## Volume per atom and Young's modulus of crystals that contain barium

The table below holds 6 crystals that contain barium. Its columns give the volume per atom and Young's modulus. The values come from calculations with PBEsol in VASP. The mean atomic mass follows from the formula, not from the calculations.

| crystal | structure | mean atomic mass (u) | volume per atom (Å³) | Young's modulus (GPa) |
|---|---|---|---|---|
| Ba2ZrPbO6 | Fm-3m | 67 | 15.2 | 201.66 |
| Ba2NbSnO6 | Fm-3m | 58 | 14.7 | 167.24 |
| BaHfN2 | P4/nmm | 86 | 17.5 | 114.85 |
| BaSi2 | P4_132 | 64 | 24.7 | 87.77 |
| BaSr | CsCl type | 112 | 55.0 | 15.41 |
| Cs3Ba | Fm-3m | 134 | 90.8 | 3.72 |

A larger volume per atom usually means a lower Young's modulus in this table. The link is a tendency, not an exact one. An exception appears with Ba2ZrPbO6 and Ba2NbSnO6. Of the two, Ba2ZrPbO6 has the larger volume per atom: 15.2 Å³ versus 14.7 Å³. Its Young's modulus, however, is higher: 201.66 GPa versus 167.24 GPa. The range of the Young's modulus runs from 3.72 GPa for Cs3Ba to 201.66 GPa for Ba2ZrPbO6.